The following table holds the defect formation energy and maximum shift of a host atom of 8 point defects in crystals that contain scandium. Each value was obtained from a PET-OMAD-S calculation in UPET.

```
crystal     crystal structure                                             defect  defect formation energy (eV)  max. shift of a host atom (Å)
Sc5As4Se                 I4/m                  Sc interstitial, cell of 31 atoms                           4.1                           0.39
ScTaGa2Pt2             Pmc2_1                Ga-on-Sc antisite, cell of 24 atoms                           2.4                           0.32
CuScO2                   R-3m                  Cu interstitial, cell of 29 atoms                           2.2                           0.38
KSc3VP4                 P-43m                        V vacancy, cell of 35 atoms                           1.7                           0.19
YScGaN3                  P3m1                 Y-on-Ga antisite, cell of 24 atoms                          -2.4                           0.10
ScHf3Al12                P4mm  Sc-on-Hf antisite (site 2 of 3), cell of 32 atoms                          -0.2                           0.03
ScAl3              Cu3Au type                   N interstitial, cell of 33 atoms                          -1.0                           0.09
Y2ScInN4                I-4m2                 Y-on-Sc antisite, cell of 32 atoms                           0.2                           0.09
```

Where the defect formation energy is higher, the maximum shift of a host atom is usually larger too. Compare the Sc-on-Hf antisite in ScHf3Al12 with the Y-on-Ga antisite in YScGaN3. The defect formation energy is -0.2 eV for the Sc-on-Hf antisite in ScHf3Al12 and -2.4 eV for the Y-on-Ga antisite in YScGaN3. The maximum shift of a host atom, however, is 0.03 Å for the Sc-on-Hf antisite in ScHf3Al12 and 0.10 Å for the Y-on-Ga antisite in YScGaN3, so it is smaller for the Sc-on-Hf antisite in ScHf3Al12. Among these crystals, the Sc interstitial in Sc5As4Se reaches the largest maximum shift of a host atom. The crystal with the smallest maximum shift of a host atom is the Sc-on-Hf antisite in ScHf3Al12. Only neutral defects are treated. The pure elements serve as the source and sink for the atoms exchanged.